**The maximum shift of a host atom, outward shift of the neighbours, defect formation energy and maximum gap near the Fermi level of tellurium vacancies**

Here we collect calculated values of the maximum shift of a host atom, outward shift of the neighbours, defect formation energy and maximum gap near the Fermi level for 10 tellurium vacancies. Every value comes from PBE calculations run in VASP 6.6.1.

```
crystal       crystal structure                                              defect  max. shift of a host atom (Å)  mean outward shift of neighbours (Å)  defect formation energy (eV)  max. gap near the Fermi level (eV)
KNaTe                      Pnma                        Te vacancy, cell of 23 atoms                           0.13                                 -0.01                         3.706                                1.09
Mg3MnTe4                  P-4m2         Te vacancy (next to 4 Mg), cell of 31 atoms                           0.65                                 -0.29                         3.591                                1.17
Zn3TeSeS                   P3m1                        Te vacancy, cell of 23 atoms                           0.57                                 -0.27                         2.569                                0.86
Zn4TeSe2S                  P3m1                        Te vacancy, cell of 31 atoms                           0.60                                 -0.26                         2.448                                0.81
Cd5HgTe3S3                   Pm          Te vacancy (site 2 of 3), cell of 23 atoms                           0.80                                 -0.15                         2.262                                0.41
CdHgTeSe                    R3m                        Te vacancy, cell of 27 atoms                           0.83                                 -0.43                         1.428                                0.71
Bi3SbTe6                      –   Te vacancy (site 5 of 6), sheet, cell of 19 atoms                           0.21                                 -0.07                         1.319                                0.41
Bi2Sb2Te3Se3                  –  Te vacancy (next to 3 Bi), sheet, cell of 19 atoms                           0.16                                 -0.06                         1.081                                0.37
K2Te               antifluorite                        Te vacancy, cell of 23 atoms                           0.04                                  0.04                         0.613                                1.43
TeSe2                  P4_32_12                        Te vacancy, cell of 23 atoms                           0.88                                 -0.13                         0.597                                0.58
```

The outward shift of the neighbours ranges from -0.43 Å for the Te vacancy in CdHgTeSe up to 0.04 Å for the Te vacancy in K2Te. As a general trend, a crystal with a larger maximum shift of a host atom tends to have a smaller outward shift of the neighbours. One case running against this is the Te vacancy in TeSe2, whose maximum shift of a host atom (0.88 Å) exceeds that of the Te vacancy in Mg3MnTe4 (0.65 Å) while its outward shift of the neighbours (-0.13 Å) is larger than that of the Te vacancy in Mg3MnTe4 (-0.29 Å). The mean outward shift of the neighbours is -0.23 Å among the 5 crystals that contain selenium and -0.10 Å among those that do not. The energies below are for neutral defects, where atoms are exchanged with the pure elements.